The table below lists ionisation energy and band gap for 11 films with (010) faces that contain oxygen, all calculated at the PBE level with VASP 6.6.1.

```
crystal	crystal structure	film	ionisation energy (eV)	band gap (eV)
HfO2(010)	P2_1/c	10.4 Å	3.671	1.79
La4S5O(010)	Cm	8.6 Å	4.460	2.39
Mg4CdO5(010)	Immm	8.8 Å	4.995	2.11
Pb2O3(010)	P2_1/c	8.6 Å	5.301	0.99
Li3Zn2SbO6(010)	C2/m	9.2 Å	5.721	2.34
LaBO3(010)	P2_1/m	7.7 Å	6.220	3.63
Ag2O3(010)	Fdd2	9.7 Å	6.614	0.19
Sc2TaNbO8(010)	Cmmm	6.9 Å	7.016	3.01
TiSnO4(010)	–	10 Å, O at the surface	7.092	1.48
NbVO5(010)	Cm	5.6 Å	7.110	2.06
ZrWN2O2(010)	Pc	5.1 Å	7.238	2.24
```

Among these crystals, LaBO3(010) has the largest band gap (3.63 eV) and Ag2O3(010) the smallest (0.19 eV). Here, ionisation energy seems unrelated to band gap.